The table below lists the density of states near the Fermi level, mean nearest-neighbour distance, work function and surface energy of 14 films with (001) faces. I calculated all values with PBEsol in VASP.

| crystal | crystal structure | film | DOS within 0.2 eV of the Fermi level (states/eV per atom) | mean nearest-neighbour distance (Å) | work function (eV) | surface energy (J/m²) |
|---|---|---|---|---|---|---|
| Fe4B3(001) | C2/c | 3.7 Å | 0.84 | 1.905 | 4.570 | 3.8 |
| Nb2CN(001) | Pmmn | 6.3 Å | 0.57 | 2.127 | 3.382 | 2.2 |
| Hf2NbN3(001) | Immm | 4.7 Å | 0.66 | 2.165 | 3.805 | 3.0 |
| NiSi(001) | Pnma | 5.6 Å | 0.63 | 2.232 | 4.371 | 2.2 |
| Al4Ni3(001) | C2/m | 13.5 Å | 0.53 | 2.380 | 4.447 | 1.6 |
| CrMoSi2(001) | P2_1 | 9.4 Å | 0.78 | 2.390 | 4.078 | 2.5 |
| Co5Ni(001) | P2/m | 12.0 Å | 1.13 | 2.405 | 5.200 | 2.6 |
| Al3Rh2Ir(001) | C2/m | 12.6 Å | 0.29 | 2.531 | 5.021 | 2.0 |
| Al2Cu(001) | Immm | 8.3 Å | 0.27 | 2.656 | 4.171 | 1.1 |
| In2AuSb2(001) | P2/c | 5.7 Å | 0.45 | 2.721 | 3.975 | 0.4 |
| PtPb4(001) | Ccce | 10.0 Å | 0.60 | 2.770 | 4.007 | 0.6 |
| MgAl(001) | P2/m | 22.7 Å | 0.41 | 2.870 | 3.711 | 0.7 |
| AuSn2(001) | I4/mmm | 6.5 Å | 0.51 | 2.959 | 4.447 | 0.4 |
| In(001) | I4/mmm | 13.6 Å | 0.43 | 3.270 | 4.105 | 0.5 |

Of all the crystals here, Co5Ni(001) has the highest density of states near the Fermi level (1.13 states/eV per atom), while Al2Cu(001) has the lowest (0.27 states/eV per atom). On the whole, the surface energy is higher where the density of states near the Fermi level is higher, though not in every case. AuSn2(001) and Al2Cu(001) go against this: with 0.51 states/eV per atom against 0.27 states/eV per atom, AuSn2(001) has the higher density of states near the Fermi level, while its surface energy (0.4 J/m²) is lower than that of Al2Cu(001) (1.1 J/m²).